## Reflectance at 589 nm, effective electron mass and minimum direct gap of crystals of three elements

The table lists the reflectance at 589 nm, effective electron mass and minimum direct gap of 9 crystals of three elements. All values were calculated with PBEsol in GPAW.

| crystal | structure | reflectance at 589 nm (%) | electron mass (mₑ) | minimum direct gap (eV) |
|---|---|---|---|---|
| CaWSe4 | I4_1/a | 33.76 | 0.76 | 0.36 |
| AlCuO2 | P6_3/mmc | 21.80 | 0.67 | 2.52 |
| CaTiO3 | cubic perovskite | 20.97 | 0.53 | 2.33 |
| NaCdF3 | cubic perovskite | 4.00 | 0.46 | 4.47 |
| KCdF3 | cubic perovskite | 4.63 | 0.45 | 4.76 |
| RbCdF3 | cubic perovskite | 5.18 | 0.42 | 4.67 |
| CsCdF3 | cubic perovskite | 6.42 | 0.40 | 4.42 |
| Ga2TeS2 | I4_1md | 28.99 | 0.37 | 2.13 |
| TiGeO3 | cubic perovskite | 32.11 | 0.27 | 2.07 |

Where the minimum direct gap is larger, the reflectance at 589 nm is mostly lower. AlCuO2 has a larger minimum direct gap than CaTiO3, at 2.52 eV against 2.33 eV. Yet its reflectance at 589 nm is higher, at 21.80 % against 20.97 %.

Averaged over the 4 crystals that contain cadmium, the reflectance at 589 nm is 5.06 %. Averaged over all others, it is 27.53 %. NaCdF3 4.00 %, KCdF3 4.63 %, RbCdF3 5.18 %, CsCdF3 6.42 %: one element is replaced by the one below it in the same group. The reflectance at 589 nm goes up every time.